Computed ionisation energy, band gap and electron affinity of films with (11-20) faces

Here are 15 films with (11-20) faces. For each one we give the ionisation energy, band gap and electron affinity, calculated with LDA in Quantum ESPRESSO. We did not relax the structures with the same method. That step was done with r2SCAN.

```json
[
  {"crystal": "CsClO3(11-20)", "crystal structure": "R3m", "film": "12.7 Å", "ionisation energy (eV)": 6.598, "band gap (eV)": 5.24, "electron affinity (eV)": 1.4},
  {"crystal": "Li2HCl(11-20)", "crystal structure": "R-3m", "film": "15.0 Å", "ionisation energy (eV)": 5.611, "band gap (eV)": 3.48, "electron affinity (eV)": 2.1},
  {"crystal": "Ca2BrN(11-20)", "crystal structure": "R-3m", "film": "7.3 Å", "ionisation energy (eV)": 3.423, "band gap (eV)": 1.19, "electron affinity (eV)": 2.2},
  {"crystal": "KBrO3(11-20)", "crystal structure": "R3m", "film": "17.8 Å", "ionisation energy (eV)": 6.687, "band gap (eV)": 3.89, "electron affinity (eV)": 2.8},
  {"crystal": "SiGe(11-20)", "crystal structure": "wurtzite", "film": "11.9 Å, H-capped", "ionisation energy (eV)": 4.585, "band gap (eV)": 1.09, "electron affinity (eV)": 3.5},
  {"crystal": "Mg3Se2S(11-20)", "crystal structure": "P3m1", "film": "6.2 Å", "ionisation energy (eV)": 6.091, "band gap (eV)": 2.54, "electron affinity (eV)": 3.6},
  {"crystal": "GaHgSbTe(11-20)", "crystal structure": "R3m", "film": "4.4 Å", "ionisation energy (eV)": 5.276, "band gap (eV)": 1.12, "electron affinity (eV)": 4.2},
  {"crystal": "GeSnTeSe(11-20)", "crystal structure": "R3m", "film": "10.5 Å", "ionisation energy (eV)": 4.939, "band gap (eV)": 0.54, "electron affinity (eV)": 4.4},
  {"crystal": "AlInSbP(11-20)", "crystal structure": "R3m", "film": "10.7 Å", "ionisation energy (eV)": 5.206, "band gap (eV)": 0.73, "electron affinity (eV)": 4.5},
  {"crystal": "HgCdTe2(11-20)", "crystal structure": "P3m1", "film": "11.5 Å", "ionisation energy (eV)": 5.342, "band gap (eV)": 0.79, "electron affinity (eV)": 4.5},
  {"crystal": "Si6GeC(11-20)", "crystal structure": "R3m", "film": "3.7 Å", "ionisation energy (eV)": 5.172, "band gap (eV)": 0.55, "electron affinity (eV)": 4.6},
  {"crystal": "InAlN2(11-20)", "crystal structure": "R3m", "film": "9.9 Å", "ionisation energy (eV)": 5.476, "band gap (eV)": 0.85, "electron affinity (eV)": 4.6},
  {"crystal": "ZnHgTeSe(11-20)", "crystal structure": "R3m", "film": "6.5 Å", "ionisation energy (eV)": 5.525, "band gap (eV)": 0.87, "electron affinity (eV)": 4.7},
  {"crystal": "CdHgS2(11-20)", "crystal structure": "R3m", "film": "8.3 Å", "ionisation energy (eV)": 5.997, "band gap (eV)": 1.01, "electron affinity (eV)": 5.0},
  {"crystal": "ZnCdO2(11-20)", "crystal structure": "R3m", "film": "6.9 Å", "ionisation energy (eV)": 6.052, "band gap (eV)": 0.84, "electron affinity (eV)": 5.2}
]
```

In most cases a larger electron affinity goes with a smaller band gap. Take CdHgS2(11-20) and GeSnTeSe(11-20). The electron affinity of CdHgS2(11-20) is larger, 5.0 eV against 4.4 eV. But its band gap is larger, 1.01 eV against 0.54 eV.

The largest band gap belongs to CsClO3(11-20) (5.24 eV). The smallest band gap belongs to GeSnTeSe(11-20) (0.54 eV). The 3 crystals that contain oxygen have a mean band gap of 3.32 eV. For the others the mean is 1.23 eV.